# Calculated volume per atom, band gap and density of crystals of space group C2

For 17 crystals of space group C2, the volume per atom, band gap and density were calculated with PBE using the unnamed plane-wave code, and the results are given in the table. Volumes obtained with PBE usually exceed the measured values slightly. The densities are correspondingly slightly too low.

```json
[
  {"crystal": "Zn2Ge2As3P", "volume per atom (Å³)": 22.67, "band gap (eV)": 0.24, "density (g/cm³)": 4.87},
  {"crystal": "TiTaSi3Ge", "volume per atom (Å³)": 14.87, "band gap (eV)": 0.00, "density (g/cm³)": 7.18},
  {"crystal": "ScGaN2", "volume per atom (Å³)": 10.69, "band gap (eV)": 1.51, "density (g/cm³)": 5.54},
  {"crystal": "Ti2Si3Ge", "volume per atom (Å³)": 14.66, "band gap (eV)": 0.00, "density (g/cm³)": 4.77},
  {"crystal": "Al7InAs2P6", "volume per atom (Å³)": 22.11, "band gap (eV)": 1.59, "density (g/cm³)": 3.00},
  {"crystal": "Ta5O12", "volume per atom (Å³)": 17.03, "band gap (eV)": 0.00, "density (g/cm³)": 6.29},
  {"crystal": "AlInHgTe2Se2", "volume per atom (Å³)": 32.01, "band gap (eV)": 0.82, "density (g/cm³)": 5.60},
  {"crystal": "Sc4AlGaN6", "volume per atom (Å³)": 10.74, "band gap (eV)": 0.78, "density (g/cm³)": 4.65},
  {"crystal": "SrCaAg4O4", "volume per atom (Å³)": 18.90, "band gap (eV)": 1.41, "density (g/cm³)": 5.47},
  {"crystal": "TiSi2O6", "volume per atom (Å³)": 15.33, "band gap (eV)": 4.17, "density (g/cm³)": 2.41},
  {"crystal": "ZrSi2O6", "volume per atom (Å³)": 16.33, "band gap (eV)": 5.16, "density (g/cm³)": 2.75},
  {"crystal": "AlIn7As2P6", "volume per atom (Å³)": 26.37, "band gap (eV)": 0.45, "density (g/cm³)": 4.59},
  {"crystal": "ZrWO5", "volume per atom (Å³)": 14.72, "band gap (eV)": 1.58, "density (g/cm³)": 5.72},
  {"crystal": "Ge2SnO6", "volume per atom (Å³)": 15.67, "band gap (eV)": 2.54, "density (g/cm³)": 4.24},
  {"crystal": "YSc4AlN6", "volume per atom (Å³)": 11.63, "band gap (eV)": 0.31, "density (g/cm³)": 4.52},
  {"crystal": "Ta2Si3Ge", "volume per atom (Å³)": 15.22, "band gap (eV)": 0.00, "density (g/cm³)": 9.43},
  {"crystal": "Nb4AsP3", "volume per atom (Å³)": 16.43, "band gap (eV)": 0.00, "density (g/cm³)": 6.82}
]
```

In most cases, the density is lower where the band gap is larger. The tendency does not hold for ZrWO5 and YSc4AlN6. With a band gap of 1.58 eV, ZrWO5 exceeds YSc4AlN6 (0.31 eV), but its density, 5.72 g/cm³, is higher than that of YSc4AlN6, 4.52 g/cm³.